Listed are 7 crystals of space group Pmn2_1 that contain tellurium with their lattice parameter a and band gap, each calculated with PBEsol in Quantum ESPRESSO.

```
crystal     a (Å)  band gap (eV)
Mg2TeSe     4.379            1.9
Mg2TeS      4.259            1.7
Ba2CdHgTe4  4.604            0.9
OsSnTe      3.220            0.5
FeTeS       3.615            0.3
HgCdTe2     4.603            0.0
CdPbTe2     4.308            0.0
```

No evident pattern links the lattice parameter a to the band gap among these crystals. Ba2CdHgTe4 and HgCdTe2 have nearly the same lattice parameter a, 4.604 Å and 4.603 Å, but clearly different values of band gap, 0.9 eV and 0.0 eV.